### A table of density and Young's modulus for crystals of space group C222

Listed in the table are the density and Young's modulus of 16 crystals of space group C222, computed with SevenNet-l3i5 using the SevenNet code.

```
crystal     density (g/cm³)  Young's modulus (GPa)
W2MoSi6               8.568                  204.2
CuAuSn8               7.888                   23.2
CoCuSn8               7.498                   27.6
ZrHf2TaSi8            7.484                  189.5
NiCuSn8               7.410                   23.3
TiCr2Ge6              7.315                  135.9
Ti2NbVGe8             7.131                  149.4
GaInSb2               6.771                   43.7
Hf2SiGeO8             6.729                  169.0
ZrHfGe2O8             5.859                  142.8
HfTi3Si8              5.169                  168.4
Ti3WO8                5.090                   95.0
Ti3NbSi8              4.448                  172.6
Ti3NbO8               4.132                   97.9
Al3SbAs2              3.737                   69.1
Zr2GeO6               2.808                   40.5
```

If you compare the density with the Young's modulus crystal by crystal, no clear trend appears.